### Computed electron affinity and ionisation energy for films with (11-20) faces

We calculate electron affinity and ionisation energy for 17 films with (11-20) faces with PBE+D3(BJ), running Quantum ESPRESSO, and list the results below. Before these calculations, another method, PBE, relaxes the crystal structures.

\begin{tabular}{lrrrr}
\hline
crystal & crystal structure & film & electron affinity (eV) & ionisation energy (eV) \\
\hline
CsLaNF(11-20) & R3m & 7.7 Å & 1.235 & 1.960 \\
CdTe(11-20) & wurtzite & 4.7 Å & 3.371 & 5.570 \\
MgZnO2(11-20) & P3m1 & 9.9 Å & 3.712 & 5.784 \\
Al4AsP3(11-20) & R3m & 5.9 Å & 5.114 & 5.489 \\
Al2O3(11-20) & R-3 & 4.8 Å & 3.494 & 6.898 \\
Na3BrCl2(11-20) & P-6m2 & 8.0 Å & 2.376 & 6.600 \\
MgSiN2(11-20) & R3m & 4.6 Å & 3.765 & 5.038 \\
Hg3TeSeS(11-20) & P3m1 & 8.9 Å & 4.613 & 5.275 \\
BaHgO2(11-20) & R-3m & 8.4 Å & 2.060 & 4.230 \\
ZnSnN2(11-20) & R3m & 6.8 Å & 4.954 & 5.225 \\
CsKO(11-20) & – & 8 Å, K at the surface & 1.435 & 1.872 \\
CaSiGe(11-20) & R3m & 9.8 Å & 3.130 & 3.259 \\
MgZn4S5(11-20) & – & 8 Å, S at the surface & 3.532 & 6.182 \\
GaInAsN(11-20) & – & 8 Å, As at the surface & 4.555 & 5.076 \\
Ga2In2SbAsN2(11-20) & – & 8 Å, Sb at the surface & 4.425 & 4.845 \\
RbClO3(11-20) & R3m & 12.1 Å & 1.120 & 6.344 \\
LiCl(11-20) & wurtzite & 5.9 Å & 1.658 & 7.434 \\
\hline
\end{tabular}

For this set, knowing the electron affinity tells us little about the ionisation energy. For the ionisation energy, LiCl(11-20) leads the table with 7.434 eV, and CsKO(11-20) comes last with 1.872 eV.